Band gap and density for a set of crystals of space group C2/m

The table below lists the band gap and density of 12 crystals of space group C2/m, calculated with PBEsol in ABINIT 10.8.3.

```
crystal,band gap (eV),density (g/cm³)
TiNbMo2,0.00,8.7
TaNbMo2,0.00,11.8
Bi,0.00,10.7
BaSn2PbS4,0.70,5.6
AlGaInN3,1.40,6.9
Sc2GaInN4,1.69,6.2
MgZnO2,2.14,5.3
Ga2O3,2.24,5.9
SiGe3O8,2.29,5.8
ZnBeO2,2.41,4.3
Cs2KLa3S6,2.44,4.1
HfTiO4,2.82,6.4
```

The lowest density is obtained for Cs2KLa3S6 (4.1 g/cm³) and the highest density for TaNbMo2 (11.8 g/cm³). A higher density mostly goes together with a smaller band gap in this table.

An exception is found for HfTiO4 and MgZnO2: HfTiO4 has the higher density of the two (6.4 g/cm³ against 5.3 g/cm³), yet its band gap is larger (2.82 eV against 2.14 eV). The 5 crystals that contain oxygen have a mean density of 5.5 g/cm³. For the remaining crystals it is 7.7 g/cm³.